Computed mean nearest-neighbour distance and formation energy for crystals of space group C2/m that contain silicon

For 13 crystals of space group C2/m that contain silicon, we calculated the mean nearest-neighbour distance and formation energy with PBEsol, using GPAW. The results are collected in the table below. Unlike the other columns, the mean atomic mass is fixed by the formula and was not calculated.

| crystal | mean atomic mass (u) | mean nearest-neighbour distance (Å) | formation energy (eV/atom) |
|---|---|---|---|
| Si6C5 | 20.8 | 2.018 | 0.56 |
| SiC | 20.0 | 1.772 | 0.43 |
| SiGeC | 37.6 | 1.837 | 0.37 |
| Al8Si3C3 | 24.0 | 2.097 | 0.21 |
| TaW3Si8 | 79.8 | 2.618 | −0.46 |
| NbW3Si8 | 72.4 | 2.620 | −0.48 |
| VMnSi4 | 36.4 | 2.481 | −0.50 |
| TiTaSi4 | 56.9 | 2.495 | −0.51 |
| Hf8Si7Ge | 106.1 | 2.691 | −0.53 |
| Pt6Si3Ge | 132.7 | 2.487 | −0.63 |
| CaHfNi4Si4 | 56.6 | 2.381 | −0.74 |
| ZrHfCo2Ni2Si4 | 61.7 | 2.358 | −0.84 |
| Si2GePbO8 | 38.7 | 1.839 | −1.90 |

A higher mean atomic mass is mostly accompanied by a larger mean nearest-neighbour distance in this set, though not in every case. Pt6Si3Ge runs against this trend. Its mean atomic mass is higher than that of NbW3Si8 (132.7 u against 72.4 u), yet its mean nearest-neighbour distance is smaller (2.487 Å against 2.620 Å). The mean nearest-neighbour distance ranges from 1.772 Å for SiC to 2.691 Å for Hf8Si7Ge.